## Table of band gaps: crystals that contain oxygen

I ran HSE06 calculations in VASP for 9 crystals that contain oxygen and collected their band gaps in the table below. Structure relaxation was done earlier, with PBE+D3(BJ). I did not calculate the mean atomic mass. It is fixed by the formula of each crystal.

\begin{tabular}{lrrr}
\hline
crystal & structure & mean atomic mass (u) & band gap (eV) \\
\hline
NaBH4O4 & P2\_1/c & 10 & 7.000 \\
V2O5 & Cmcm & 26 & 3.539 \\
MgGeO3 & P4mm & 29 & 3.121 \\
SrO & P4/nmm & 52 & 4.601 \\
Sb2IBrO2 & P4mm & 80 & 1.930 \\
SnPbO2 & P4mm & 89 & 1.122 \\
LaIO & P4/nmm & 94 & 4.558 \\
HgO & P3\_121 & 108 & 2.272 \\
Bi4TeSe4O & Cm & 130 & 0.556 \\
\hline
\end{tabular}

Of all entries, NaBH4O4 comes out with the largest band gap (7.000 eV). The smallest band gap is that of Bi4TeSe4O, at 0.556 eV. Sorting by band gap roughly reverses the order by mean atomic mass, since larger band gaps tend to come with lower mean atomic masses. SrO and V2O5 go against this. SrO has the larger band gap of the two, 4.601 eV compared with 3.539 eV, but its mean atomic mass, 52 u, is higher than the 26 u of V2O5. Likewise, LaIO does not follow the trend when set against MgGeO3: with 4.558 eV its band gap is larger than the 3.121 eV of MgGeO3, and still its mean atomic mass is higher (94 u vs. 29 u).